For 20 crystals of three elements, the bulk modulus, elastic constant C44 and elastic constant C11 were calculated with PBE using VASP, and the results are given below.

| crystal | structure | bulk modulus (GPa) | C44 (GPa) | C11 (GPa) |
|---|---|---|---|---|
| TaNbN | P4/nmm | 255.1 | 87.30 | 426.9 |
| Hf2TiC3 | P-3m1 | 239.8 | 184.31 | 473.0 |
| Ga3InN4 | Pm-3m | 185.9 | 163.48 | 278.4 |
| VCoP2 | P6_3/mmc | 184.3 | 145.47 | 256.3 |
| Ru4SiGe3 | R3 | 181.6 | 71.94 | 317.6 |
| MoSiGe | I4mm | 181.0 | 162.00 | 338.3 |
| CrPbO3 | cubic perovskite | 176.7 | 100.75 | 197.3 |
| BaIrO3 | cubic perovskite | 160.6 | 72.16 | 213.9 |
| Mn3PdN | Pm-3m | 151.3 | 71.64 | 238.0 |
| RuBiO3 | R3c | 143.6 | 76.20 | 267.0 |
| ZrWGe | P3m1 | 142.5 | 71.07 | 184.3 |
| AlIn3N4 | P3m1 | 134.3 | 51.91 | 215.2 |
| LaTlO3 | cubic perovskite | 125.5 | 21.73 | 224.1 |
| CaZrS3 | R32 | 66.3 | 29.75 | 96.1 |
| LiAg2Sn | Heusler | 60.5 | 39.09 | 67.0 |
| Al2InAs3 | P3m1 | 60.4 | 29.97 | 111.6 |
| NaZnH3 | cubic perovskite | 50.3 | 34.10 | 75.7 |
| Pb5Te4S | I4/mmm | 39.3 | 13.07 | 70.2 |
| CsAlS2 | Fd-3m | 37.7 | 23.03 | 44.6 |
| CsTlI3 | cubic perovskite | 13.4 | 4.31 | 19.7 |

Crystals with a higher elastic constant C44 mostly have a higher bulk modulus as well. NaZnH3 departs from this pattern relative to LaTlO3. Its elastic constant C44 is higher, 34.10 GPa against 21.73 GPa, while its bulk modulus is lower, 50.3 GPa against 125.5 GPa. Of the crystals, 3 contain sulfur. Their mean bulk modulus is 47.8 GPa, compared with 143.9 GPa for the remainder.